**Mean nearest-neighbour distance, formation energy and density across crystals of space group Cm**

This table covers 17 crystals of space group Cm. Its columns give the mean nearest-neighbour distance, formation energy and density, computed with PBE+D3(BJ) using VASP. One column is different. The mean atomic mass comes from the formula, not from the calculations. Whether all of these crystals can be made is a separate question. Calculations like these do not answer it. Some of the crystals exist only on paper.

```
crystal       mean atomic mass (u)  mean nearest-neighbour distance (Å)  formation energy (eV/atom)  density (g/cm³)
V2AsPS6                       40.0                               2.2265                     -0.5650              3.4
Ag2PS4N                       48.6                               2.0314                      0.1716              4.3
AlGa4InSe3S3                  62.8                               2.4031                     -0.6397              4.4
CdBrCl                        75.9                               2.6995                     -1.1235              4.6
NbMoS4                        52.8                               2.4155                     -1.0826              5.0
SrZrC2I2                      76.1                               2.2735                     -0.7975              5.2
Mo4SeS7                       57.3                               2.4082                     -0.9647              5.4
Sn4Se5S3                      80.5                               2.6500                     -0.4181              5.4
GaIn5Te3Se3                  105.3                               2.6538                     -0.3671              5.6
NbMoO4                        42.1                               2.0409                     -2.0827              5.9
InSb3Te4Se2                  114.8                               2.8847                     -0.1906              6.5
VWMo2SO7                      47.6                               2.0359                     -1.7966              6.5
PtSn2Se4S2                    90.3                               2.5507                     -0.4172              6.6
BiSbAs2Te5Se                 119.8                               2.8455                     -0.0696              6.8
BiSbTe2S                     123.6                               2.9167                     -0.2249              6.9
ZrHf3Te4Se4                  121.1                               2.7342                     -1.0753              7.6
WMo2Se6                       94.4                               2.5292                     -0.6368              7.9
```

Now compare the density with the mean atomic mass. Crystals whose density is higher mostly have a higher mean atomic mass too. This is a tendency, not a strict rule. NbMoO4 and CdBrCl break the pattern. The density of NbMoO4 is higher: 5.9 g/cm³ against 4.6 g/cm³. But its mean atomic mass is lower: 42.1 u against 75.9 u. CdBrCl has the heavier atoms, yet it is less dense than NbMoO4. The reason is that its atoms take up more room. Its volume per atom is 27.177 Å³, against 11.835 Å³ for NbMoO4. Density is mean atomic mass over volume per atom. So the extra volume outweighs the extra mass. VWMo2SO7 and PtSn2Se4S2 almost match in density: 6.5 g/cm³ against 6.6 g/cm³. In mean atomic mass they differ clearly: 47.6 u against 90.3 u.